Table of minimum direct gap and effective electron mass for crystals that contain boron

Below are 19 crystals that contain boron with their minimum direct gap and effective electron mass. All values were calculated with r2SCAN using GPAW 26.7.0. The crystal structures were relaxed beforehand with PBEsol.

| crystal | structure | minimum direct gap (eV) | electron mass (mₑ) |
|---|---|---|---|
| AlBP2 | R3m | 1.8 | 0.32 |
| AlBN2 | P3m1 | 5.6 | 0.49 |
| BAsO4 | I-4 | 5.7 | 0.67 |
| AlBP2 | P3m1 | 1.6 | 0.28 |
| Al2GaBN4 | Pm | 4.3 | 0.35 |
| Y2GaBN4 | Pm | 2.3 | 0.90 |
| GaBO3 | R-3c | 4.9 | 0.56 |
| BPO4 | I-4 | 8.4 | 0.55 |
| ScBO3 | R-3c | 4.9 | 1.46 |
| YGa4BN6 | P3m1 | 2.2 | 0.23 |
| GaInBP3 | P3m1 | 0.4 | 0.17 |
| GaBP2 | R3m | 1.5 | 0.31 |
| BPS4 | I-4 | 2.7 | 2.00 |
| InBN2 | P3m1 | 1.1 | 0.20 |
| BPSe4 | I-4 | 1.8 | 0.85 |
| Ga2B3P5 | Imm2 | 0.9 | 0.36 |
| Ga4InBN6 | P3m1 | 1.2 | 0.22 |
| GaIn2BN4 | Pm | 1.1 | 0.17 |
| AlBAsN | P3m1 | 0.8 | 0.26 |

The tendency is clear but not strict: a larger effective electron mass usually means a larger minimum direct gap. An exception: BPS4, with effective electron mass 2.00 mₑ, has a minimum direct gap of 2.7 eV, while BPO4, with effective electron mass 0.55 mₑ, has 8.4 eV. So BPS4 has the larger effective electron mass, but its minimum direct gap is smaller. The series BPO4 0.55 mₑ, BPS4 2.00 mₑ, BPSe4 0.85 mₑ changes one element down a group, but the effective electron mass does not move consistently.